### Results for effective hole mass and minimum direct gap of crystals that contain silicon

Below, 13 crystals that contain silicon are listed together with their effective hole mass and minimum direct gap, which were obtained from PBE calculations in SIESTA. The values of mean atomic mass were obtained from the formula, not from the calculations.

\begin{tabular}{lrrrr}
\hline
crystal & structure & mean atomic mass (u) & hole mass (mₑ) & minimum direct gap (eV) \\
\hline
MgSiO3 & C2/m & 20 & 2.66 & 4.29 \\
Li2TiSiO5 & P4/nmm & 19 & 1.58 & 3.52 \\
HfZn2SiO6 & R3 & 43 & 3.21 & 3.41 \\
Si3CO8 & C2/m & 19 & 1.59 & 3.19 \\
HfSiO4 & P-42\_1m & 45 & 2.18 & 3.03 \\
Si4GeSnN8 & R3m & 30 & 1.23 & 2.17 \\
Hf2TiSiO8 & Cmm2 & 47 & 2.26 & 2.04 \\
ZrHf2SiO8 & P-4m2 & 50 & 1.41 & 1.67 \\
HfSiSn2O8 & Cmmm & 48 & 1.93 & 1.63 \\
Si3Pb2C5 & Cm & 56 & 0.52 & 1.07 \\
Zr2SiGeO8 & Cmmm & 34 & 1.76 & 1.03 \\
ZrHf2SiSe8 & Cm & 92 & 1.18 & 0.64 \\
Si2Ge3Sn & Imm2 & 65 & 0.05 & 0.33 \\
\hline
\end{tabular}

Crystals with a higher mean atomic mass tend to have a smaller minimum direct gap. This tendency is not followed by Hf2TiSiO8 and Zr2SiGeO8. Although Hf2TiSiO8 has the higher mean atomic mass (47 u, compared with 34 u for Zr2SiGeO8), its minimum direct gap of 2.04 eV is larger than the 1.03 eV of Zr2SiGeO8. HfZn2SiO6 and Si4GeSnN8 also depart from the tendency. Although a higher mean atomic mass is obtained for HfZn2SiO6 (43 u, compared with 30 u for Si4GeSnN8), its minimum direct gap of 3.41 eV is larger than the 2.17 eV found for Si4GeSnN8. The smallest minimum direct gap was calculated for Si2Ge3Sn and the largest for MgSiO3, with values of 0.33 eV and 4.29 eV respectively. Averaged over the 9 crystals that contain oxygen, the minimum direct gap is 2.65 eV, while the remaining crystals average 1.05 eV.